## Calculated effective electron mass, volume per atom, formation energy and minimum direct gap of crystals that contain oxygen

Each of the 14 crystals that contain oxygen in the table was calculated with SCAN+rVV10 using VASP, and the columns give their effective electron mass, volume per atom, formation energy and minimum direct gap. These results say nothing about whether all of the crystals can be made. A number of them exist only on paper.

```
crystal,structure,electron mass (mₑ),volume per atom (Å³),formation energy (eV/atom),minimum direct gap (eV)
GaBiSO6,P312,0.67,11.19,-1.39,2.7
Al2CO,R-3m,0.30,9.81,-1.52,1.2
CaSn2PbO6,P4/mmm,0.27,13.19,-1.99,2.4
Al2CO,I-42d,0.37,11.07,-1.49,2.7
GaBiTeO6,P312,0.49,12.75,-1.54,2.8
PdO2,CdI2 type,0.72,11.10,-0.60,1.8
GaBiSeO6,P312,0.75,11.98,-1.30,1.9
YAuO2,R-3m,0.37,16.30,-2.54,2.8
ScTaPb2O6,Pmm2,0.33,13.63,-2.61,3.1
LaTaSn2O6,Fm-3m,0.28,15.74,-2.25,1.5
MgHfO3,R-3,2.11,11.19,-3.57,5.6
ScTaSn2O6,Fm-3m,0.26,13.23,-2.47,2.2
Mg2GeSnO6,C2/m,0.29,9.89,-2.29,3.1
SiO2,I-42d,0.54,14.64,-3.10,6.5
```

The formation energy ranges from -3.57 eV/atom for MgHfO3 to -0.60 eV/atom for PdO2. As a rule, though not always, a crystal with a larger minimum direct gap has a lower formation energy. An exception is found in GaBiSO6 and LaTaSn2O6, where the crystal with the larger minimum direct gap, GaBiSO6 (2.7 eV against 1.5 eV), has the higher formation energy, -1.39 eV/atom against -2.25 eV/atom. Exchanging one element for its heavier neighbours in the same group gives no steady trend in the formation energy, as GaBiSO6 -1.39 eV/atom, GaBiSeO6 -1.30 eV/atom, GaBiTeO6 -1.54 eV/atom shows.